# Crystals that contain zinc: effective electron mass, mean nearest-neighbour distance, density and minimum direct gap

The following effective electron mass, mean nearest-neighbour distance, density and minimum direct gap values were obtained from VASP 6.6.1 calculations with PBEsol. The set comprised 13 crystals that contain zinc.

```
crystal,structure,electron mass (mₑ),mean nearest-neighbour distance (Å),density (g/cm³),minimum direct gap (eV)
Zn2GeO3,P3m1,0.8,1.9943,5.3,0.851
Sr2ZnTeO6,I4/m,0.3,2.0800,6.1,1.714
ZnO,rock salt,0.2,2.1370,6.9,2.216
Ba3Ta2ZnO9,P-3m1,0.8,2.1592,8.0,3.577
Zn3BeS4,R3m,0.2,2.2328,3.8,2.543
MgZn3Cd2S6,P31m,0.2,2.3656,4.1,1.743
Zn6Cd2Se3S5,P3m1,0.1,2.3772,4.8,0.767
ZnCd2Hg2S5,Imm2,0.1,2.4744,5.9,0.407
Zn3CdSe4,P-43m,0.1,2.4750,5.4,0.968
Zn3Cd5Se7S,R3m,0.1,2.5210,5.5,0.529
Mg2ZnHgTe3S,Pmm2,0.1,2.5827,5.2,0.607
MgZn7Te8,Pm,0.1,2.6375,5.4,1.269
ZnCd4Te3Se2,Imm2,0.1,2.6780,5.8,0.491
```

Of all entries, ZnCd4Te3Se2 had the largest mean nearest-neighbour distance (2.6780 Å) and Zn2GeO3 the smallest (1.9943 Å). Crystals with a larger effective electron mass generally had a smaller mean nearest-neighbour distance. Ba3Ta2ZnO9 and Sr2ZnTeO6 went against this trend. Ba3Ta2ZnO9 had the larger effective electron mass of the two (0.8 mₑ against 0.3 mₑ), yet its mean nearest-neighbour distance was larger: 2.1592 Å against 2.0800 Å.